For 7 crystals of space group P4/mmm, mean nearest-neighbour distance and density were calculated with SevenNet-l3i5+D3(BJ) using SevenNet 0.13.0. The results are given below. Mean atomic mass is given for reference and is fixed by the formula of each crystal.

<table>
<tr><th>crystal</th><th>mean nearest-neighbour distance (Å)</th><th>density (g/cm³)</th><th>mean atomic mass (u)</th></tr>
<tr><td>RbN3</td><td>1.664</td><td>2.71</td><td>31.87</td></tr>
<tr><td>SrCaTi2O6</td><td>2.104</td><td>4.51</td><td>31.94</td></tr>
<tr><td>Sr2TiMnO6</td><td>2.086</td><td>5.34</td><td>37.40</td></tr>
<tr><td>NaLaSn2O6</td><td>2.183</td><td>6.15</td><td>49.53</td></tr>
<tr><td>KLaSn2O6</td><td>2.194</td><td>6.25</td><td>51.14</td></tr>
<tr><td>BaSrHf2O6</td><td>2.237</td><td>7.88</td><td>67.79</td></tr>
<tr><td>BaSr2Hf4PbO12</td><td>2.233</td><td>8.35</td><td>71.29</td></tr>
</table>

Where the density is higher, the mean nearest-neighbour distance is usually larger too. Sr2TiMnO6 and SrCaTi2O6 do not follow this tendency. Sr2TiMnO6 has the higher density (5.34 g/cm³ against 4.51 g/cm³), but its mean nearest-neighbour distance is smaller (2.086 Å against 2.104 Å).